## Minimum direct gaps for crystals that contain palladium

For 8 crystals that contain palladium, the table lists minimum direct gaps as calculated at the HSE06 level in VASP. Before these calculations, I relaxed all structures with PBEsol. I did not calculate the mean atomic mass. It follows from the chemical formula.

```json
[
  {"crystal": "PdF4 (I4_1md)", "minimum direct gap (eV)": 2.9, "mean atomic mass (u)": 36},
  {"crystal": "Rb2PdC2 (P-3m1)", "minimum direct gap (eV)": 2.4, "mean atomic mass (u)": 60},
  {"crystal": "TiPdGe (half-Heusler)", "minimum direct gap (eV)": 2.1, "mean atomic mass (u)": 76},
  {"crystal": "Cs4NiPdAs4 (C2/m)", "minimum direct gap (eV)": 1.7, "mean atomic mass (u)": 100},
  {"crystal": "LuPdSb (half-Heusler)", "minimum direct gap (eV)": 1.4, "mean atomic mass (u)": 134},
  {"crystal": "PdPtSe4 (P2_1/c)", "minimum direct gap (eV)": 1.3, "mean atomic mass (u)": 103},
  {"crystal": "Cs4NiPdBi4 (C2/m)", "minimum direct gap (eV)": 1.3, "mean atomic mass (u)": 153},
  {"crystal": "YPdBi (half-Heusler)", "minimum direct gap (eV)": 0.5, "mean atomic mass (u)": 135}
]
```

Where the minimum direct gap is larger, the mean atomic mass tends to be lower. LuPdSb and PdPtSe4 go against this: LuPdSb has the larger minimum direct gap of the two (1.4 eV against 1.3 eV), yet its mean atomic mass is higher (134 u against 103 u).